Below are 9 crystals of space group Fm-3m. Their mean nearest-neighbour distance, elastic constant C12 and elastic constant C11 were calculated with PET-OMat-S. The program was UPET.

| crystal | mean nearest-neighbour distance (Å) | C12 (GPa) | C11 (GPa) |
|---|---|---|---|
| Tl2SiF6 | 2.0270 | 16 | 27.70 |
| CrAu7 | 2.9196 | 78 | 100.09 |
| Sr2MnFeO6 | 2.0999 | 74 | 222.34 |
| VAu7 | 2.9274 | 125 | 144.44 |
| Li3Sb | 2.8367 | 26 | 43.03 |
| VMoCl2F6 | 2.2079 | 51 | 170.12 |
| Rb2SiF6 | 2.0225 | 13 | 27.91 |
| Li3Bi | 2.9115 | 23 | 36.47 |
| Li3As | 2.6512 | 31 | 54.47 |

Crystals with a higher elastic constant C12 mostly have a higher elastic constant C11 as well. Not every pair follows the trend. For CrAu7, the elastic constant C12 is 78 GPa and the elastic constant C11 is 100.09 GPa. For VMoCl2F6, they are 51 GPa and 170.12 GPa. So CrAu7 has the higher elastic constant C12 but the lower elastic constant C11.